### Crystals that contain lead: calculated bulk modulus and elastic constant C44

All values of bulk modulus and elastic constant C44 in the table refer to 6 crystals that contain lead and were computed with UPET at the PET-MAD-S 1.6+D3(BJ) level.

| crystal | bulk modulus (GPa) | C44 (GPa) |
|---|---|---|
| Ba2TiPbO6 (Fm-3m) | 148 | 89.7 |
| SiPbC2 (P3m1) | 134 | 63.6 |
| PbTiO3 (P4mm) | 82 | 56.5 |
| Ba2SnPbF8 (P4mm) | 40 | 19.1 |
| TiPbCl6 (R3) | 14 | 6.0 |
| ZnPbSe2 (R3m) | 24 | 5.2 |

- The bulk modulus ranges from 14 GPa for TiPbCl6 to 148 GPa for Ba2TiPbO6.
- Across the table, the bulk modulus generally follows the elastic constant C44: where the elastic constant C44 is higher, the bulk modulus is usually higher too.
- Not all pairs follow the trend. For TiPbCl6, the elastic constant C44 is higher than for ZnPbSe2 (6.0 GPa against 5.2 GPa), while the bulk modulus of TiPbCl6 (14 GPa) is lower than that of ZnPbSe2 (24 GPa).